Sulfur-doped crystals: gap between filled and empty levels and maximum atomic spin moment

We report gap between filled and empty levels and maximum atomic spin moment of 10 sulfur-doped crystals, all computed with PBEsol using the unnamed code.

```
crystal     crystal structure                            defect  gap between filled and empty levels (eV)  max. spin moment of an atom (μB)
GdTaO4                   C2/c         S-doped, cell of 24 atoms                                     2.861                               6.9
BN                          –  S-doped, sheet, cell of 32 atoms                                     0.406                               0.0
Ge3N4                    P31c         S-doped, cell of 28 atoms                                     0.000                               0.1
Ni2SiO4                spinel         S-doped, cell of 28 atoms                                     0.000                               1.6
TiSi2Ge3N8                 Pm         S-doped, cell of 42 atoms                                     0.000                               0.3
ZnI2                        –  S-doped, sheet, cell of 36 atoms                                     0.480                               0.4
CaV2O5                   Pmmn         S-doped, cell of 32 atoms                                     0.028                               0.9
KHF2                   I4/mcm         S-doped, cell of 32 atoms                                     0.412                               0.2
NiBr2                       –  S-doped, sheet, cell of 36 atoms                                     0.000                               1.4
LuYCl6                      –  S-doped, sheet, cell of 32 atoms                                     0.757                               0.6
```

Here the gap between filled and empty levels does not follow the maximum atomic spin moment in any evident way.